We consider 8 crystals of space group C2/m that contain nitrogen. Their lattice parameter b and lattice parameter a were calculated with VASP at the rSCAN level and are listed below. The column with the mean atomic mass requires no calculation, since it is determined by the formula alone.

| crystal | mean atomic mass (u) | b (Å) | a (Å) |
|---|---|---|---|
| Hf5N5O2 | 83 | 3.048 | 10.34 |
| TiNbN2 | 42 | 3.061 | 10.13 |
| Nb3CN2 | 53 | 3.155 | 10.48 |
| Ti7NbN8 | 34 | 4.260 | 9.51 |
| Hf7NbN8 | 91 | 4.499 | 10.05 |
| Zr7NbN8 | 53 | 4.563 | 10.19 |
| YSc6InN8 | 37 | 4.589 | 10.24 |
| LaSc6InN8 | 40 | 4.682 | 10.38 |

The largest lattice parameter a is found for Nb3CN2 and the smallest for Ti7NbN8. No clear connection between the lattice parameter a and the mean atomic mass can be seen among these crystals. Along Ti7NbN8 9.51 Å, Zr7NbN8 10.19 Å, Hf7NbN8 10.05 Å, where one element descends its group, the lattice parameter a does not move steadily up or down.